Calculated density of states near the Fermi level and surface energy of films that contain silver

This data set lists the density of states near the Fermi level and surface energy of 8 films that contain silver, all calculated with PBEsol in VASP 6.6.1.

| crystal | crystal structure | film | DOS within 0.2 eV of the Fermi level (states/eV per atom) | surface energy (J/m²) |
|---|---|---|---|---|
| InAgSn(010) | Amm2 | 3.5 Å | 0.6 | 0.593 |
| CdAgSb(110) | half-Heusler | 6.9 Å | 0.4 | 0.642 |
| MgAg3(111) | Cu3Au type | 7.1 Å | 0.4 | 0.996 |
| LaCoAgGe2(100) | I-4m2 | 4.2 Å | 0.7 | 1.165 |
| Ni2Ag3(100) | C2/m | 3.8 Å | 1.2 | 1.498 |
| TiAl2Ag(110) | P4/mmm | 6.1 Å | 0.9 | 1.552 |
| TiAg(110) | P4/nmm | 6.1 Å | 1.3 | 1.824 |
| Ti3Ag(0001) | P6_3/mmc | 4.8 Å | 1.8 | 1.860 |

As a rule, though not without exceptions, the crystals whose surface energy is higher are also those whose density of states near the Fermi level is higher. An example that runs the other way is MgAg3(111), whose surface energy of 0.996 J/m² is higher than the 0.593 J/m² of InAgSn(010), while its density of states near the Fermi level, 0.4 states/eV per atom, is lower than the 0.6 states/eV per atom found for InAgSn(010). Taken together, the 3 crystals in the table that contain titanium reach a mean density of states near the Fermi level of 1.3 states/eV per atom, while the others average 0.7 states/eV per atom.